For 7 point defects in crystals that contain silicon, the density of states near the Fermi level and maximum shift of a host atom listed here were obtained from calculations with PBEsol, carried out in the unnamed code.

| crystal | crystal structure | defect | DOS within 0.4 eV of the Fermi level (states/eV per atom) | max. shift of a host atom (Å) |
|---|---|---|---|---|
| Ni2Si3 | P6_3/mmc | Ni vacancy, cell of 39 atoms | 0.29 | 0.2 |
| Hf2Ni2Si3 | Cmcm | Ni interstitial, cell of 29 atoms | 0.40 | 0.4 |
| Mo3Si5Ge | Fmm2 | Si vacancy (next to 3 Ge, 5 Mo and 2 Si), cell of 26 atoms | 0.41 | 0.2 |
| Pt2SiGe | P2_1/m | Si-on-Pt antisite (site 2 of 2), cell of 32 atoms | 0.29 | 0.3 |
| CrSi | P2_13 | Si-on-Cr antisite, cell of 32 atoms | 0.92 | 0.2 |
| Co3NiSi8 | Cmmm | O interstitial, cell of 25 atoms | 0.23 | 0.4 |
| Si7Ge4C3 | R3m | Si vacancy (site 4 of 7), cell of 41 atoms | 0.17 | 0.6 |

Of the crystals in the table, the Si-on-Cr antisite in CrSi has the highest density of states near the Fermi level, at 0.92 states/eV per atom, and the Si vacancy in Si7Ge4C3 the lowest, at 0.17 states/eV per atom. A tendency is apparent: the maximum shift of a host atom is mostly smaller in those crystals where the density of states near the Fermi level is higher. Compare the Ni interstitial in Hf2Ni2Si3 and the Ni vacancy in Ni2Si3: the density of states near the Fermi level is higher for the Ni interstitial in Hf2Ni2Si3 (0.40 states/eV per atom against 0.29 states/eV per atom), whereas the maximum shift of a host atom of the Ni interstitial in Hf2Ni2Si3 is larger (0.4 Å against 0.2 Å). This does not follow the tendency.